**Point defects in crystals that contain cobalt: maximum atomic spin moment, defect formation energy, density of states near the Fermi level and outward shift of the neighbours**

Calculations with r2SCAN in the unnamed plane-wave code gave maximum atomic spin moment, defect formation energy, density of states near the Fermi level and outward shift of the neighbours for 8 point defects in crystals that contain cobalt. The results are listed below.

| crystal | crystal structure | defect | max. spin moment of an atom (μB) | defect formation energy (eV) | DOS within 0.4 eV of the Fermi level (states/eV per atom) | mean outward shift of neighbours (Å) |
|---|---|---|---|---|---|---|
| Co5Ni4 | I4/mmm | Co vacancy (next to 8 Co and 4 Ni), cell of 26 atoms | 2.0 | 1.7 | 0.952 | -0.009 |
| NbCo4Pt | F-43m | Pt-on-Co antisite, cell of 24 atoms | 1.9 | 0.0 | 0.946 | 0.079 |
| FeCo8Ni3 | P-31m | Fe-on-Ni antisite (site 1 of 2), cell of 36 atoms | 3.0 | 0.0 | 0.788 | 0.006 |
| FeCo | P2_1/m | Fe-on-Co antisite, cell of 32 atoms | 2.9 | -0.3 | 0.518 | 0.006 |
| NbAlCo2 | Heusler | Co-on-Nb antisite, cell of 32 atoms | 2.3 | 1.6 | 0.322 | -0.066 |
| Al3FeCo4 | Im-3m | Co vacancy, cell of 31 atoms | 2.9 | 1.8 | 0.475 | -0.024 |
| GaFe3Co4 | P4/mmm | Ga-on-Fe antisite (site 3 of 3), cell of 32 atoms | 3.1 | 0.3 | 0.303 | 0.031 |
| TaCo4Ir | F-43m | Ta vacancy, cell of 23 atoms | 2.0 | 3.9 | 0.931 | -0.016 |

Where the defect formation energy is higher, the outward shift of the neighbours is mostly smaller. The Ta vacancy in TaCo4Ir does not follow this. Its defect formation energy is higher than that of the Co-on-Nb antisite in NbAlCo2, 3.9 eV against 1.6 eV. Yet its outward shift of the neighbours is larger: -0.016 Å against -0.066 Å. The Pt-on-Co antisite in NbCo4Pt has the largest outward shift of the neighbours in the table, 0.079 Å. The smallest outward shift of the neighbours belongs to the Co-on-Nb antisite in NbAlCo2, with -0.066 Å.

We consider neutral defects only. The reference for exchanged atoms is the pure elements.